I calculated the band gaps of 10 crystals of space group Pnma with LDA, using GPAW, and the values are collected below. All structures come from an earlier relaxation with PBEsol. Only the mean atomic mass is not a calculated quantity here, since it follows from the formula.

```
crystal  band gap (eV)  mean atomic mass (u)
SrF2               7.0                 41.87
LaLuO3             4.1                 72.38
GaHO2              3.5                 25.68
NbPO5              2.3                 29.12
BiSI               1.6                122.65
Bi2Se3             0.8                130.97
CuSbS2             0.6                 62.36
RuP                0.0                 66.02
TiSi               0.0                 37.98
MnP                0.0                 42.96
```

There is no clear pattern connecting the mean atomic mass with the band gap in these data.